**Crystals of space group Cm: effective hole mass, mean nearest-neighbour distance and minimum direct gap**

The table covers 10 crystals of space group Cm. Each row gives the effective hole mass, mean nearest-neighbour distance and minimum direct gap as calculated with PBEsol in VASP 6.6.1.

| crystal | hole mass (mₑ) | mean nearest-neighbour distance (Å) | minimum direct gap (eV) |
|---|---|---|---|
| La3Al3N2O6 | 3.69 | 1.914 | 2.5 |
| Zr3HfO8 | 3.55 | 1.998 | 4.7 |
| Si4SnC5 | 0.62 | 1.905 | 1.3 |
| LiLu4CuAg2S8 | 0.57 | 2.424 | 1.8 |
| AlGa4BN6 | 0.57 | 1.801 | 2.5 |
| Cd5SeS4 | 0.25 | 2.536 | 0.8 |
| ScIn5N6 | 0.24 | 2.135 | 0.4 |
| TlGeI2Br | 0.22 | 2.762 | 0.9 |
| In8AsP7 | 0.12 | 2.402 | 0.5 |
| AlGa3SbAs3 | 0.08 | 2.471 | 0.3 |

There is a tendency for the effective hole mass to be smaller where the mean nearest-neighbour distance is larger. The trend breaks for Cd5SeS4 and In8AsP7. Although Cd5SeS4 has the larger mean nearest-neighbour distance of the two (2.536 Å and 2.402 Å), its effective hole mass is larger, at 0.25 mₑ against 0.12 mₑ.

The trend also fails for Zr3HfO8 and AlGa4BN6. For Zr3HfO8 the mean nearest-neighbour distance is 1.998 Å, against 1.801 Å for AlGa4BN6, so its mean nearest-neighbour distance is larger. Its effective hole mass, however, is larger: 3.55 mₑ compared with 0.57 mₑ. The extremes of the mean nearest-neighbour distance are TlGeI2Br at 2.762 Å and AlGa4BN6 at 1.801 Å.